**Mean nearest-neighbour distance and lattice thermal conductivity at 300 K in crystals that contain sodium**

This table covers 17 crystals that contain sodium. It shows mean nearest-neighbour distance and lattice thermal conductivity at 300 K. Each value is a PBEsol result from VASP 6.6.1.

| crystal | mean nearest-neighbour distance (Å) | lattice thermal conductivity at 300 K (W/(m K)) |
|---|---|---|
| KNa2As (Heusler) | 3.1734 | 0.83 |
| NaBiTe2 (R-3m) | 3.1530 | 1.27 |
| NaLi2Bi (Heusler) | 2.9974 | 2.03 |
| NaMgSb (P4/nmm) | 2.9796 | 2.29 |
| NaSrAs (P-62m) | 3.0585 | 2.38 |
| NaLi2P (Heusler) | 2.6867 | 2.63 |
| NaBr (rock salt) | 2.9577 | 2.94 |
| NaZnP (P4/nmm) | 2.6368 | 3.24 |
| Na2CO3 (P6_3/mcm) | 1.6699 | 3.39 |
| Na8SeS3 (Pm-3m) | 2.8316 | 3.47 |
| NaLi2LaSb2 (P-3m1) | 2.9066 | 3.90 |
| NaYSe2 (R-3m) | 2.8846 | 4.05 |
| NaLi2As (Heusler) | 2.7635 | 4.63 |
| Na2O (antifluorite) | 2.3941 | 8.14 |
| NaNbS2 (P6_3/mmc) | 2.5591 | 14.02 |
| NaNbO2 (P6_3/mmc) | 2.1841 | 31.32 |
| NaCoO2 (R-3m) | 2.0225 | 35.12 |

Mean nearest-neighbour distance and lattice thermal conductivity at 300 K tend to move in opposite directions. Where the mean nearest-neighbour distance is larger, the lattice thermal conductivity at 300 K is mostly lower. Not every crystal fits. NaLi2LaSb2 has a larger mean nearest-neighbour distance than NaLi2P (2.9066 Å against 2.6867 Å), but a higher lattice thermal conductivity at 300 K (3.90 W/(m K) against 2.63 W/(m K)).